Calculated values of minimum direct gap and mean nearest-neighbour distance for crystals of space group P-3m1

For 10 crystals of space group P-3m1 I calculated the minimum direct gap and mean nearest-neighbour distance with PBE, running the calculations in CP2K 2026.2. The results are in the table that follows.

```
crystal     minimum direct gap (eV)  mean nearest-neighbour distance (Å)
LaYGa2O6                        2.6                               2.0266
TlAu3O2                         1.2                               2.3181
GaIn2N3                         0.3                               2.2711
Ga2InBiO6                       1.5                               2.0443
AlGaCu2S4                       1.1                               2.2349
K2TiF6                          4.8                               2.1146
Pb3Se2S                         0.3                               3.0651
AlGaCu2Se4                      0.7                               2.3724
Nb2Pb4O9                        2.6                               2.1364
Pb3Te2Se                        0.6                               3.2147
```

The mean nearest-neighbour distance ranges from 2.0266 Å for LaYGa2O6 to 3.2147 Å for Pb3Te2Se. Crystals with a larger mean nearest-neighbour distance mostly have a smaller minimum direct gap. AlGaCu2Se4 and GaIn2N3 go against this: with 2.3724 Å against 2.2711 Å, AlGaCu2Se4 has the larger mean nearest-neighbour distance, while its minimum direct gap (0.7 eV) is larger than that of GaIn2N3 (0.3 eV).